So what's in the table: 16 films with (11-20) faces, with work function and maximum atomic spin moment for each, worked out using LDA in SIESTA 5.4.2. The structures themselves were relaxed beforehand with PBE.

```
crystal,crystal structure,film,work function (eV),max. spin moment of an atom (μB)
FeNi2(11-20),–,"8 Å, Fe at the surface",3.78,3.061
NaCrSeS(11-20),R3m,7.4 Å,4.10,3.004
MgNiO2(11-20),R-3m,7.5 Å,4.20,1.469
NaCrSe2(11-20),R-3m,3.8 Å,4.31,3.003
CoNi2(11-20),–,"8 Å, Co at the surface",4.32,1.868
Ni(11-20),–,"8 Å, Ni at the surface",4.43,0.756
Ni2Cu(11-20),CdI2 type,6.3 Å,4.49,0.701
FePd(11-20),R-3m,5.4 Å,4.54,3.145
Co2Pd(11-20),CdI2 type,5.3 Å,4.55,1.916
MnAlNi(11-20),P6_3/mmc,4.1 Å,4.67,3.297
FeNiPt(11-20),P3m1,4.0 Å,4.71,3.046
CoPd(11-20),R-3m,5.4 Å,4.77,2.042
CrSi(11-20),P6_3/mmc,8.3 Å,4.90,2.547
FeSe(11-20),NiAs type,5.7 Å,4.96,2.404
CrAgTe2(11-20),R3m,8.2 Å,5.02,3.495
Ni2Pd(11-20),–,"8 Å, Pd at the surface",5.05,0.795
```

The range of maximum atomic spin moment runs from 0.701 μB for Ni2Cu(11-20) up to 3.495 μB for CrAgTe2(11-20). If you try to line up work function against maximum atomic spin moment here, no pattern really shows up. Ni2Cu(11-20) and FePd(11-20) show that matching work function doesn't mean matching maximum atomic spin moment: 4.49 eV and 4.54 eV for work function, but 0.701 μB and 3.145 μB for maximum atomic spin moment. Averaged over the 4 crystals that contain chromium, maximum atomic spin moment comes to 3.012 μB. For all the others it's 2.042 μB.